Formation energy and density for a set of crystals of space group Cm that contain arsenic

For 11 crystals of space group Cm that contain arsenic, the table gives the formation energy and density. These are calculated values, obtained with PBEsol in VASP.

\begin{tabular}{lrr}
\hline
crystal & formation energy (eV/atom) & density (g/cm³) \\
\hline
GaIn4BAs6 & -0.0455 & 5.585 \\
AlGa3InSb4As & -0.1363 & 5.328 \\
Ga5Sb4As & -0.1463 & 5.537 \\
Al4InSb2As3 & -0.2408 & 4.348 \\
TaReAs3 & -0.2484 & 11.360 \\
Ga2InAs3 & -0.2584 & 5.419 \\
Al3In3AsP5 & -0.3563 & 3.912 \\
GaAlAs2 & -0.3637 & 4.486 \\
TaNbAs2P2 & -0.6502 & 8.073 \\
Nb4AsP3 & -1.0069 & 7.027 \\
CaVAsO6 & -2.1975 & 3.342 \\
\hline
\end{tabular}

If you sort the entries by density, the formation energy does not follow any clear pattern. For the 4 entries that contain aluminium, the density averages 4.518 g/cm³. For all other entries the average is 6.620 g/cm³.